# Crystals of space group C222, calculated density and volume per atom

This page collects calculated density and volume per atom for 13 crystals of space group C222. The calculations used PBE in GPAW. PBE usually gives volumes slightly larger than measured. Densities therefore come out slightly too low.

\begin{tabular}{lrr}
\hline
crystal & density (g/cm³) & volume per atom (Å³) \\
\hline
ZrTi2O6 & 2.4 & 21.78 \\
Ti2GeO6 & 2.5 & 19.36 \\
ZrGe2O6 & 3.1 & 19.91 \\
GeC2O6 & 3.3 & 10.78 \\
SnC2O6 & 3.6 & 12.29 \\
ZrTi3O8 & 4.1 & 12.39 \\
Ti2VMoSi8 & 4.7 & 13.69 \\
AlGa5As6 & 4.8 & 23.92 \\
Al8Cu3Pt & 5.4 & 15.41 \\
Ge2BiSb3Se8 & 5.9 & 27.05 \\
Ge2BiSb3Te8 & 6.3 & 32.78 \\
ScHfV2Al4Sb4 & 6.6 & 19.15 \\
Hf3TiO8 & 7.2 & 13.71 \\
\hline
\end{tabular}

We see no clear pattern between volume per atom and density in this set. Density equals the mean atomic mass divided by the volume per atom. With mass in u and volume in Å³, multiply by 1.6605 to get g/cm³.

Ti2VMoSi8 and Hf3TiO8 have nearly the same volume per atom, 13.69 Å³ and 13.71 Å³. Their density differs clearly: 4.7 g/cm³ against 7.2 g/cm³. Averaged over the 3 crystals that contain antimony, the density is 6.3 g/cm³. For the rest it is 4.1 g/cm³.